The following table covers 11 crystals that contain ruthenium. Their formation energies are not measured values but results of PBE calculations that I carried out with CP2K 2026.2. The column of mean atomic masses is derived from the formulas alone.

```
crystal       structure  mean atomic mass (u)  formation energy (eV/atom)
HfTiRu2O8          P2/m                  46.4                     -2.0373
Hf2RuN3           P-3m1                  83.3                     -1.0443
LaRu2       cubic Laves                 113.7                     -0.0356
CaTiRuPbO6          I-4                  49.2                     -2.0258
PdRuSi2          Pmc2_1                  65.9                     -0.5675
PtRu5              Pmmm                 116.7                      0.0565
Zr3Hf3RuN7         I4mm                  72.0                     -1.5309
Ru4SiSn3             R3                  98.6                      0.0123
Ru4SiPb3             R3                 131.7                      0.3917
NbRu3O8            Cmmm                  43.7                     -1.4205
Ru3PbO8            C2/m                  53.2                     -0.9407
```

Of the crystals in the table, Ru4SiPb3 has the highest formation energy (0.3917 eV/atom) and HfTiRu2O8 the lowest (-2.0373 eV/atom). As a tendency, the formation energy and the mean atomic mass rise together: the crystals whose formation energy is higher are mostly those whose mean atomic mass is higher. Compared with Hf2RuN3, PdRuSi2 has a higher formation energy, -0.5675 eV/atom against -1.0443 eV/atom. Its mean atomic mass, however, is lower: 65.9 u for PdRuSi2 and 83.3 u for Hf2RuN3. NbRu3O8 and CaTiRuPbO6 form another exception. In my results the formation energy of NbRu3O8 is -1.4205 eV/atom and that of CaTiRuPbO6 is -2.0258 eV/atom, making it the higher formation energy of the two. The mean atomic mass of NbRu3O8, however, is 43.7 u, which is lower than the 49.2 u found for CaTiRuPbO6. Of the crystals in the table, 4 contain oxygen. Their mean formation energy is -1.6061 eV/atom, compared with -0.3883 eV/atom for the remaining ones.